### Sheets that contain arsenic and their calculated minimum direct gap and mean nearest-neighbour distance

For 10 sheets that contain arsenic, the minimum direct gap and mean nearest-neighbour distance given below were calculated at the PBE level using GPAW.

\begin{tabular}{lrr}
\hline
crystal & minimum direct gap (eV) & mean nearest-neighbour distance (Å) \\
\hline
BAs & 0.760 & 1.9577 \\
Bi2As2Te2SeS3 & 0.847 & 2.6681 \\
GaAsTeSe2 & 0.875 & 2.6725 \\
SbAsTeSe2 & 0.912 & 2.7944 \\
BiAs3Te4Se2 & 0.960 & 2.8315 \\
BiAsTe2S & 1.087 & 2.8448 \\
SbAsS3 & 1.165 & 2.6246 \\
As2S3 & 1.223 & 2.3285 \\
AlBAs2 & 1.555 & 2.0698 \\
AlAs & 2.241 & 2.3655 \\
\hline
\end{tabular}

The largest minimum direct gap in the table belongs to AlAs (2.241 eV). The smallest belongs to BAs (0.760 eV). Comparing mean nearest-neighbour distance with minimum direct gap across the table reveals no clear trend. Separating the table into the 5 crystals that contain tellurium and the rest gives mean values of minimum direct gap of 0.936 eV and 1.389 eV, respectively.